The table below lists the band gap and formation energy of 12 crystals that contain aluminium, all calculated with PBE+D3(BJ) in VASP 6.6.1.

| crystal | structure | band gap (eV) | formation energy (eV/atom) |
|---|---|---|---|
| Al3B5N8 | P3m1 | 0.00 | -0.5671 |
| Al3B5P8 | Pm | 0.00 | -0.0382 |
| AlP2N3 | P3m1 | 0.00 | -0.1546 |
| TaAlTe4 | P2/m | 0.00 | -0.2570 |
| Al2PBr | Cm | 0.00 | -0.3754 |
| AlBAs2 | Amm2 | 0.00 | 0.4358 |
| AlB5AsN5 | Cm | 0.00 | -0.8889 |
| AlBP2 | Imm2 | 0.00 | -0.0417 |
| TaAlO4 | P-6m2 | 0.00 | -2.0162 |
| Al2In2Sb3As | Cmm2 | 0.25 | -0.0894 |
| Al8Se5S3 | P3m1 | 1.27 | -0.7441 |
| AlB2N3 | Amm2 | 2.27 | -0.7080 |

We see no clear connection between the band gap and the formation energy among these crystals. Of all the crystals listed, AlBAs2 has the highest formation energy (0.4358 eV/atom) and TaAlO4 the lowest (-2.0162 eV/atom).